Table of volume per atom, formation energy, minimum direct gap and density for crystals of space group P-6m2

The table listed the volume per atom, formation energy, minimum direct gap and density of 8 crystals of space group P-6m2, calculated with r2SCAN+rVV10 in VASP.

```
crystal	volume per atom (Å³)	formation energy (eV/atom)	minimum direct gap (eV)	density (g/cm³)
B3PN2	11.402	-0.16	0.254	2.219
ScPbSbBr2	43.633	-0.58	1.043	4.062
ZnSnTeSe	34.402	-0.22	0.701	4.714
W3MoS8	18.121	-1.00	1.534	6.903
W3MoSe8	20.767	-0.64	1.306	8.524
W3MoTe8	25.829	-0.14	0.929	8.938
WTeSe	23.052	-0.30	0.620	9.374
W3MoO8	11.361	-2.09	1.365	9.445
```

The largest minimum direct gap was calculated for W3MoS8, at 1.534 eV, and the smallest minimum direct gap for B3PN2, at 0.254 eV. The crystals with the larger minimum direct gap generally had the lower formation energy. Not every crystal followed this tendency. W3MoTe8, with a minimum direct gap of 0.929 eV, had a larger minimum direct gap than WTeSe (0.620 eV), yet its formation energy of −0.14 eV/atom was higher than the −0.30 eV/atom of WTeSe. Where a single element was replaced by the one below it in its group, the minimum direct gap rose at some steps and fell at others (W3MoO8 1.365 eV, W3MoS8 1.534 eV, W3MoSe8 1.306 eV, W3MoTe8 0.929 eV). The 4 crystals that contain molybdenum had a mean minimum direct gap of 1.284 eV, the others a mean of 0.654 eV.